# Table of density of states near the Fermi level and maximum shift of a host atom for point defects in crystals that contain arsenic

We now look at 9 point defects in crystals that contain arsenic. Their density of states near the Fermi level and maximum shift of a host atom, as given below, come from PBEsol calculations carried out in Quantum ESPRESSO 7.5.

```
crystal,crystal structure,defect,DOS within 0.4 eV of the Fermi level (states/eV per atom),max. shift of a host atom (Å)
CdSiAs2,R3m,"Cd vacancy, cell of 27 atoms",0.319,0.64
BaTi2As2O,P4/mmm,"Ti interstitial, cell of 25 atoms",0.688,0.62
Ga2AsN,P3m1,"Ga vacancy (4-fold site), cell of 35 atoms",0.151,0.45
GaInAsN,R3m,"In-on-Ga antisite, cell of 28 atoms",0.302,0.31
BaRh2As2,I4/mmm,"N interstitial, cell of 26 atoms",0.518,0.23
NiRhAs,P4/nmm,"As-on-Rh antisite, cell of 24 atoms",0.401,0.16
SnAs,rock salt,"Sn-on-As antisite, cell of 32 atoms",0.374,0.08
Rh2As,antifluorite,"Rh interstitial, cell of 25 atoms",0.400,0.06
ScAs,rock salt,"Sc vacancy, cell of 31 atoms",0.256,0.03
```

The largest maximum shift of a host atom in the table belongs to the Cd vacancy in CdSiAs2 (0.64 Å). The smallest maximum shift of a host atom belongs to the Sc vacancy in ScAs (0.03 Å). The maximum shift of a host atom does not follow the density of states near the Fermi level in any clear way across this table. The 3 crystals that contain rhodium have a mean maximum shift of a host atom of 0.15 Å, while the others have a mean of 0.35 Å.